Table of band gap and effective hole mass for crystals that contain iodine

I calculated the band gap and effective hole mass of 9 crystals that contain iodine with PBE+D3(BJ), using VASP, and collect the results in the table below. The crystal structures were relaxed beforehand with PBEsol. I obtained the mean atomic mass from the chemical formula alone, not from the calculations. Band gaps calculated with PBE+D3(BJ) are usually smaller than measured ones. Calculations of this kind do not show whether all of these crystals can be made, and some of them exist only on paper.

| crystal | band gap (eV) | hole mass (mₑ) | mean atomic mass (u) |
|---|---|---|---|
| K6ICl5 (Cmmm) | 4.64 | 1.50 | 45 |
| Cu2ICl (P3m1) | 0.57 | 0.49 | 72 |
| Rb3Ge3I6BrCl2 (Cm) | 0.52 | 0.07 | 92 |
| Rb3Ge3I6Br2Cl (Cm) | 0.57 | 0.08 | 95 |
| Cd2As3I (C2/c) | 0.81 | 0.52 | 96 |
| NaLiAg6I8 (F-43m) | 1.87 | 0.55 | 106 |
| Cs2AgBiIBr5 (I4mm) | 1.04 | 0.33 | 111 |
| CsRbPb2I6 (P4/mmm) | 1.23 | 0.12 | 139 |
| RbPb2I5 (I4/mcm) | 1.94 | 0.93 | 142 |

On the whole, the band gap rises with the effective hole mass: where the effective hole mass is larger, the band gap is mostly larger too. I find a departure from this tendency in Cu2ICl and CsRbPb2I6. The effective hole mass is 0.49 mₑ for Cu2ICl and 0.12 mₑ for CsRbPb2I6, so it is larger for Cu2ICl, yet the band gap of Cu2ICl, 0.57 eV, is smaller than the 1.23 eV of CsRbPb2I6. At 1.50 mₑ, the effective hole mass of K6ICl5 is the largest in the table. The smallest effective hole mass, 0.07 mₑ, belongs to Rb3Ge3I6BrCl2. Of the crystals in the table, 3 contain bromine. Their effective hole mass averages 0.16 mₑ, against 0.69 mₑ for all others.